The table lists change in volume per atom and substitution energy for 7 sodium-doped crystals. All values were calculated at the r2SCAN+SOC level with the unnamed plane-wave code.

```
crystal     crystal structure                      defect  change in volume (%)  substitution energy (eV)
Cu2ZnSnS4                 I-4  Na-doped, cell of 32 atoms                 2.656                     −1.12
Cu2HgSnTe4              I-42m  Na-doped, cell of 32 atoms                 0.493                     −0.94
Au                        fcc  Na-doped, cell of 27 atoms                 0.036                     −0.84
KNbO3                    Amm2  Na-doped, cell of 30 atoms                −0.733                      0.32
HfC                 rock salt  Na-doped, cell of 32 atoms                 0.693                      7.23
W                         bcc  Na-doped, cell of 32 atoms                 0.169                      3.85
Sc2C                CdI2 type  Na-doped, cell of 27 atoms                 1.312                      2.37
```

Of all entries, Na-doped Cu2ZnSnS4 has the largest change in volume per atom, at 2.656 %, and Na-doped KNbO3 the smallest, at −0.733 %. In this table, substitution energy does not follow change in volume per atom in any clear way. The defects are neutral. Their energies refer to atoms exchanged with the pure elements.